The following 9 crystals that contain tantalum are listed with their band gaps, as calculated in the unnamed plane-wave code with PBE0. The calculations use structures relaxed earlier with PBEsol. The mean atomic mass is not a calculated result. It follows from the formula.

```json
[
  {"crystal": "LaScTa2O8", "structure": "C222", "band gap (eV)": 4.73, "mean atomic mass (u)": 56.15},
  {"crystal": "TaSbO5", "structure": "Pm", "band gap (eV)": 3.78, "mean atomic mass (u)": 54.67},
  {"crystal": "Ta2NbSbO10", "structure": "Pmm2", "band gap (eV)": 3.26, "mean atomic mass (u)": 52.61},
  {"crystal": "Sr2ScTaO6", "structure": "C2/c", "band gap (eV)": 5.80, "mean atomic mass (u)": 49.71},
  {"crystal": "ScTaO4", "structure": "I-4m2", "band gap (eV)": 4.99, "mean atomic mass (u)": 48.32},
  {"crystal": "ScTaO4", "structure": "Cmmm", "band gap (eV)": 4.97, "mean atomic mass (u)": 48.32},
  {"crystal": "Ta2NbVO10", "structure": "Pmm2", "band gap (eV)": 2.90, "mean atomic mass (u)": 47.55},
  {"crystal": "Ta2NbPO10", "structure": "Pmm2", "band gap (eV)": 2.76, "mean atomic mass (u)": 46.13},
  {"crystal": "Li2TaNbO6", "structure": "R-3", "band gap (eV)": 5.08, "mean atomic mass (u)": 38.37}
]
```

No clear connection between mean atomic mass and band gap is apparent here. Crystals that contain scandium (4 of them) average 5.12 eV in band gap. The remaining crystals average 3.56 eV. Band gap: maximum 5.80 eV (Sr2ScTaO6), minimum 2.76 eV (Ta2NbPO10).